**Maximum atomic spin moments of crystals that contain iron from calculation**

This table holds calculated values, not measured ones: the maximum atomic spin moments of 8 crystals that contain iron, obtained with r2SCAN in VASP. The crystal structures used here had already been relaxed with PBE. The mean atomic mass is given by the formula and does not depend on the calculations.

| crystal | structure | mean atomic mass (u) | max. spin moment of an atom (μB) |
|---|---|---|---|
| ZnFeRuGe | I4/mmm | 74 | 2.50 |
| Fe2W | P6_3/mmc | 99 | 2.55 |
| CrFeAs4 | P2/m | 68 | 2.69 |
| Fe13Co3 | P4/mmm | 56 | 2.77 |
| InFe2Co4Pb | R-3m | 84 | 3.09 |
| MgCr4FeO8 | Imm2 | 30 | 3.56 |
| LuGaFeO4 | R3m | 52 | 3.65 |
| La2AlFeO6 | R-3 | 46 | 4.10 |

As a tendency, the maximum atomic spin moment falls as the mean atomic mass rises in this table. Compare InFe2Co4Pb with CrFeAs4. Although InFe2Co4Pb has the higher mean atomic mass, 84 u against 68 u, its maximum atomic spin moment of 3.09 μB is larger than that of CrFeAs4, 2.69 μB. If I take the 3 crystals that contain oxygen, their maximum atomic spin moments average 3.77 μB. For the rest of the table the average is 2.72 μB. The largest maximum atomic spin moment in the table belongs to La2AlFeO6, at 4.10 μB, and the smallest to ZnFeRuGe, at 2.50 μB.